Results for crystals of space group P-3: lattice parameter a, elastic constant C13 and elastic constant C12

The table lists lattice parameter a, elastic constant C13 and elastic constant C12 for 6 crystals of space group P-3. All values were calculated with SevenNet-0 in SevenNet 0.13.0.

| crystal | a (Å) | C13 (GPa) | C12 (GPa) |
|---|---|---|---|
| Li2MgPbP2O8 | 5.0655 | 53 | 62.21 |
| K3NaW2O6 | 6.3514 | 14 | 30.34 |
| SrLi2MgP2O8 | 5.0523 | 50 | 62.95 |
| K2Sr2Si2O7 | 5.7784 | −3 | 61.79 |
| K2O | 7.0790 | 4 | 18.27 |
| CaLi2MgP2O8 | 5.0270 | 52 | 74.02 |

The order by elastic constant C12 is the exact reverse of the order by lattice parameter a, with no exception. Averaged over the 3 crystals that contain potassium, the lattice parameter a is 6.4029 Å. Over the remaining crystals it is 5.0483 Å.